14 films with (110) faces that contain nitrogen. Columns: surface energy, minimum direct gap and electron affinity. Values calculated with PBEsol, run in the unnamed code.

```
crystal        crystal structure    film  surface energy (J/m²)  minimum direct gap (eV)  electron affinity (eV)
Ba3ZnN2O(110)             P4/mmm   8.6 Å                    0.4                      0.4                    1.97
YScInN3(110)                I4mm   4.7 Å                    1.0                      0.6                    3.00
In2PN(110)                Pmc2_1  10.0 Å                    0.7                      0.7                    4.57
YSc3InN5(110)               I4mm   4.6 Å                    1.1                      0.8                    2.47
ScAlN2(110)               P4/mmm  15.0 Å                    1.1                      1.1                    2.60
Mg2SbN3(110)              Cmc2_1  15.4 Å                    1.7                      1.2                    4.30
GaAlN2(110)               P4/mmm  16.6 Å                    1.2                      1.5                    3.57
ScN(110)             zinc blende   5.1 Å                    1.7                      1.5                    2.31
GaN(110)             zinc blende   8.0 Å                    1.9                      1.7                    4.27
LiGe2N3(110)              Cmc2_1   9.6 Å                    1.5                      2.5                    3.30
AlN(110)             zinc blende  12.4 Å                    2.4                      2.9                    3.01
NaPN2(110)                 I-42d   8.8 Å                    1.5                      2.9                    2.30
HfNF(110)           half-Heusler  16.3 Å                    1.1                      3.5                    1.82
Si2N2O(110)               Cmc2_1  18.8 Å                    1.9                      4.0                    2.98
```

Where the surface energy is higher, the minimum direct gap is mostly larger too. Mg2SbN3(110) and HfNF(110) go against the trend. Surface energy: 1.7 J/m² and 1.1 J/m². Minimum direct gap: 1.2 eV and 3.5 eV, so the minimum direct gap of Mg2SbN3(110) is smaller.